Overview of minimum direct gaps in crystals of four elements

This table collects calculated minimum direct gaps for 9 crystals of four elements. The calculations used HSE06 and were carried out in VASP. Before the present calculations, each structure was relaxed with PBEsol. No calculation is needed for the mean atomic mass, which is fixed by the formula.

| crystal | structure | minimum direct gap (eV) | mean atomic mass (u) |
|---|---|---|---|
| CsSO2F | Pnma | 6.28 | 43.2 |
| CsRbNiF6 | F-43m | 4.44 | 43.5 |
| LuScAl2O6 | P-6m2 | 4.30 | 37.0 |
| Ba2HfTiO6 | Fm-3m | 3.96 | 59.7 |
| Sc2AlInN4 | R-3m | 3.41 | 36.0 |
| Ca6As2Br3Cl3 | Pmmm | 2.51 | 52.6 |
| AlGaInP3 | Pmm2 | 2.06 | 50.7 |
| CdHgSn2Te4 | Cm | 0.95 | 132.6 |
| Cs2Au2Br3Cl3 | Fmm2 | 0.82 | 100.6 |

As a rule, the minimum direct gap falls as the mean atomic mass rises, although individual crystals deviate. CsRbNiF6 is an exception to this: its mean atomic mass is higher than that of Sc2AlInN4 (43.5 u against 36.0 u), yet its minimum direct gap is larger (4.44 eV against 3.41 eV). The 3 crystals that contain oxygen have a mean minimum direct gap of 4.85 eV, against 2.37 eV for the others.